Each row is one of 8 selenium-doped crystals that contain sulfur, with its gap between filled and empty levels, substitution energy and change in volume per atom as calculated with PBEsol in Quantum ESPRESSO.

```
crystal     crystal structure                      defect  gap between filled and empty levels (eV)  substitution energy (eV)  change in volume (%)
Be5SO4                    R3m  Se-doped, cell of 40 atoms                                     0.272                      1.95                  1.24
Zr3HfSi4S4               I4mm  Se-doped, cell of 24 atoms                                     0.000                      0.62                  1.07
SbAsTe2S                  R3m  Se-doped, cell of 35 atoms                                     0.000                     -0.05                  0.75
CdS               zinc blende  Se-doped, cell of 32 atoms                                     0.929                      0.17                  0.73
Pb2TeS                   R-3m  Se-doped, cell of 28 atoms                                     0.389                      0.03                  0.72
VTl3S4                  I-43m  Se-doped, cell of 32 atoms                                     1.748                      0.22                  0.55
CoAsS                   P2_13  Se-doped, cell of 24 atoms                                     0.000                      0.46                  0.45
Tl3AsS3                   R3m  Se-doped, cell of 28 atoms                                     0.000                      1.32                 -0.71
```

As for change in volume per atom and substitution energy, I can't see a clear link between them in these numbers. If we look down the change in volume per atom column, Se-doped Be5SO4 has the largest change in volume per atom, 1.24 %, while Se-doped Tl3AsS3 has the smallest change in volume per atom, -0.71 %. So all defects here are neutral, with energies for atoms exchanged with the pure elements.